### Crystals that contain scandium: effective electron mass and band gap

Below you will find 7 crystals that contain scandium, each with its effective electron mass and band gap as calculated in FLEUR MaX-R8.1 with PBE. The crystal structures themselves had been relaxed beforehand with a different method, PBEsol.

```
crystal,structure,electron mass (mₑ),band gap (eV)
Sc2TaNbO8,P2,2.00,3.7
ScTaO4,P2_1,1.99,3.2
ScGaSb2,P3m1,0.61,0.5
Sc2CdO4,spinel,0.37,2.9
Sc2AlN3,P-3m1,0.30,0.4
YSc3InN5,Cmcm,0.30,0.4
ScInN2,I4_1/amd,0.21,1.6
```

The 3 crystals that contain oxygen have a mean band gap of 3.3 eV, the others one of 0.7 eV. On the whole, the band gap goes up with the effective electron mass: where the effective electron mass is larger, the band gap is mostly larger too. Compare Sc2AlN3 with ScInN2: the effective electron mass is 0.30 mₑ for Sc2AlN3 and 0.21 mₑ for ScInN2, so Sc2AlN3 has the larger effective electron mass. Even so, its band gap of 0.4 eV is smaller than the 1.6 eV of ScInN2.